Using PBEsol+SOC in GPAW 26.7.0, the density of states near the Fermi level and Fermi velocity were calculated for 10 crystals of two elements, and the results are tabulated below. Before the calculations, the structures were relaxed using PBEsol. The mean atomic mass column follows directly from each formula and was not calculated.

| crystal | DOS within 0.2 eV of the Fermi level (states/eV per atom) | mean atomic mass (u) | mean Fermi velocity (×10⁵ m/s) |
|---|---|---|---|
| ZrNb3 (Cmmm) | 1.59 | 92 | 3.56 |
| CaLa (P4/mmm) | 1.57 | 89 | 3.16 |
| ZnPt3 (Cu3Au type) | 0.91 | 163 | 3.62 |
| InPt3 (Cu3Au type) | 0.70 | 175 | 3.46 |
| AlPt3 (Cu3Au type) | 0.64 | 153 | 3.56 |
| LaPd2 (P6/mmm) | 0.63 | 117 | 4.05 |
| GaPt3 (Cu3Au type) | 0.60 | 164 | 3.39 |
| PdTe (NiAs type) | 0.50 | 117 | 5.47 |
| Mg3Cd (Cu3Au type) | 0.41 | 46 | 10.27 |
| HfRu (CsCl type) | 0.24 | 140 | 6.96 |

As a tendency, a higher density of states near the Fermi level goes with a lower Fermi velocity. Compare ZnPt3 with GaPt3: the density of states near the Fermi level is 0.91 states/eV per atom against 0.60 states/eV per atom, so higher for ZnPt3, while the Fermi velocity of ZnPt3 is higher, 3.62 ×10⁵ m/s against 3.39 ×10⁵ m/s. The density of states near the Fermi level of ZrNb3 is the highest in the table, at 1.59 states/eV per atom, and that of HfRu the lowest, at 0.24 states/eV per atom.